**Calculated volume per atom and band gap for crystals that contain hydrogen**

The following table gives the volume per atom and band gap of 8 crystals that contain hydrogen. The values are results of optB88-vdW calculations carried out in SIESTA.

| crystal | structure | volume per atom (Å³) | band gap (eV) |
|---|---|---|---|
| Mg2H2O3 | P-3m1 | 8.737 | 3.827 |
| H5C7 | P2_1 | 9.127 | 2.527 |
| BaMgFeH6 | F-43m | 10.824 | 1.463 |
| CuBiH4 | Cmmm | 11.526 | 0.000 |
| H3Se2C4NO | P-1 | 12.781 | 0.544 |
| LaHO | Fddd | 17.616 | 2.225 |
| BaH2 | Pnma | 18.454 | 2.992 |
| KH | rock salt | 22.183 | 3.484 |

Of the crystals in the table, Mg2H2O3 has the largest band gap, at 3.827 eV, and CuBiH4 the smallest, at 0.000 eV. Ordering the crystals by band gap does not bring the volume per atom into any recognisable order.